Below you will find density, volume per atom and formation energy of 6 crystals of three elements. The numbers come from PBEsol calculations run in Quantum ESPRESSO 7.5.

```
crystal   structure  density (g/cm³)  volume per atom (Å³)  formation energy (eV/atom)
Sr4Cl7F       P-43m              3.3                  26.1                     −2.6908
Sr4Se3O       Pm-3m              4.6                  27.2                     −2.0404
Ta2Nb5N7       C2/m             10.4                  10.5                     −1.1972
TiTa3C4      P4/mmm             12.4                  10.7                     −0.7798
ZrGeN2         R-3m              6.3                  12.6                     −0.6970
B7As2N5       I-4m2              4.5                   7.8                     −0.4171
```

In most cases a larger volume per atom goes along with a lower formation energy. Compare ZrGeN2 with Ta2Nb5N7: ZrGeN2 has the larger volume per atom, 12.6 Å³ against 10.5 Å³, and still its formation energy is higher, −0.6970 eV/atom against −1.1972 eV/atom. The largest volume per atom in the table belongs to Sr4Se3O, at 27.2 Å³, and the smallest to B7As2N5, at 7.8 Å³.